Here are 9 point defects in crystals that contain silicon. The columns show distance to the site's neighbours and density of states near the Fermi level. These are calculated values. The method is HSE06, and the program is the unnamed code.

```
crystal	crystal structure	defect	mean distance to neighbours (Å)	DOS within 0.4 eV of the Fermi level (states/eV per atom)
FeSi	CsCl type	As-doped, cell of 32 atoms	2.3832	0.108
Pd2Si	P-62m	Au-doped, cell of 27 atoms	2.5196	0.138
Si4GeC2	R3m	As-doped, cell of 42 atoms	2.3105	0.143
Pt2Si	I4/mmm	Mn-doped, cell of 24 atoms	2.6245	0.145
TiTa2Si2	P4/mbm	Ge-doped, cell of 30 atoms	2.6242	0.232
NiSi2	fluorite	Ta-doped, cell of 24 atoms	2.5103	0.269
Zr5Si3	P6_3/mcm	Al-doped, cell of 48 atoms	2.9439	0.371
Ti5Si3	P6_3/mcm	Nb-doped, cell of 48 atoms	2.6182	0.406
Hf3Si2	P4/mbm	2.78% Nb	2.7350	0.491
```

The distance to the site's neighbours and the density of states near the Fermi level tend to rise together. A larger distance to the site's neighbours usually comes with a higher density of states near the Fermi level. Some crystals may not follow. An exception is Mn-doped Pt2Si compared with Ta-doped NiSi2. Its distance to the site's neighbours is larger: 2.6245 Å versus 2.5103 Å. Its density of states near the Fermi level is lower: 0.145 states/eV per atom versus 0.269 states/eV per atom. Al-doped Zr5Si3 has the largest distance to the site's neighbours in the table, at 2.9439 Å. As-doped Si4GeC2 has the smallest, at 2.3105 Å. Ge-doped TiTa2Si2 and Nb-doped Ti5Si3 have nearly the same distance to the site's neighbours: 2.6242 Å and 2.6182 Å. Their density of states near the Fermi level differs clearly: 0.232 states/eV per atom and 0.406 states/eV per atom.